Table of change in volume per atom, maximum atomic spin moment and distance to the site's neighbours for vanadium-doped crystals

The table lists the change in volume per atom, maximum atomic spin moment and distance to the site's neighbours of 14 vanadium-doped crystals, calculated with r2SCAN+D3(BJ) in the unnamed plane-wave code.

| crystal | crystal structure | defect | change in volume (%) | max. spin moment of an atom (μB) | mean distance to neighbours (Å) |
|---|---|---|---|---|---|
| Ge3N4 | P31c | V-doped, cell of 28 atoms | 0.8 | 0.801 | 1.854 |
| SiO2 | rutile | V-doped, cell of 48 atoms | 1.5 | 0.863 | 1.877 |
| HfTiO4 | I-4m2 | V-doped, cell of 30 atoms | -0.5 | 0.833 | 1.948 |
| Ba2ZrO4 | I4/mmm | V-doped, cell of 35 atoms | -2.3 | 0.835 | 1.969 |
| ZrSiO4 | I4_1/amd | V-doped, cell of 48 atoms | -1.6 | 0.964 | 2.110 |
| GeS2 | P4_2/nmc | V-doped, cell of 24 atoms | 0.2 | 0.953 | 2.196 |
| SiS2 | Ibam | V-doped, cell of 36 atoms | 0.1 | 0.983 | 2.209 |
| ZnS | wurtzite | V-doped, cell of 48 atoms | 0.5 | 2.394 | 2.384 |
| NbS2 | CdI2 type | V-doped, cell of 27 atoms | 0.0 | 1.746 | 2.437 |
| ZrSnSe2S2 | P3m1 | V-doped, cell of 24 atoms | -2.1 | 1.085 | 2.495 |
| TiSe2 | CdI2 type | V-doped, cell of 27 atoms | -1.0 | 1.528 | 2.528 |
| NbSe2 | P6_3/mmc | V-doped, cell of 24 atoms | -0.2 | 1.597 | 2.554 |
| InSe | R3m | V-doped, cell of 28 atoms | -4.2 | 3.247 | 2.831 |
| NbAu2 | P6/mmm | V-doped, cell of 27 atoms | -0.2 | 2.230 | 2.965 |

The distance to the site's neighbours ranges from 1.854 Å for V-doped Ge3N4 to 2.965 Å for V-doped NbAu2. The distance to the site's neighbours and the maximum atomic spin moment largely increase together: the larger the maximum atomic spin moment, the larger the distance to the site's neighbours in most cases. Against this tendency, the distance to the site's neighbours of V-doped ZnS (2.384 Å) is smaller than that of V-doped TiSe2 (2.528 Å), even though the maximum atomic spin moment of V-doped ZnS (2.394 μB) is larger than that of V-doped TiSe2 (1.528 μB). The 4 crystals that contain oxygen have a mean distance to the site's neighbours of 1.976 Å, the remaining ones a mean of 2.445 Å.